### Table of maximum gap near the Fermi level and distance to the site's neighbours for point defects in crystals that contain oxygen

Listed below are 6 point defects in crystals that contain oxygen with their maximum gap near the Fermi level and distance to the site's neighbours. These are calculated values, obtained with AM05 in VASP 6.6.1.

| crystal | crystal structure | defect | max. gap near the Fermi level (eV) | mean distance to neighbours (Å) |
|---|---|---|---|---|
| SiSn6O8 | F-43m | 16.7% Ge | 1.57 | 1.8810 |
| TiSiO4 | Cmmm | 25% F | 2.15 | 2.0703 |
| AlBiO3 | R3c | In-doped, cell of 40 atoms | 2.78 | 2.1133 |
| ZnO | rock salt | 12.5% Y | 0.70 | 2.2462 |
| CsAlO2 | Fd-3m | Cl-doped, cell of 32 atoms | 4.02 | 2.3646 |
| ZrO2 | P4_2/nmc | La-doped, cell of 24 atoms | 4.06 | 2.3794 |

There is a general tendency for the distance to the site's neighbours to be larger where the maximum gap near the Fermi level is larger. An exception can be seen in TiSiO4 with 25% F, whose maximum gap near the Fermi level (2.15 eV) is larger than that of ZnO with 12.5% Y (0.70 eV), while its distance to the site's neighbours (2.0703 Å) is smaller than that of ZnO with 12.5% Y (2.2462 Å). In the table, La-doped ZrO2 has the largest distance to the site's neighbours and SiSn6O8 with 16.7% Ge the smallest distance to the site's neighbours, with values of 2.3794 Å and 1.8810 Å respectively.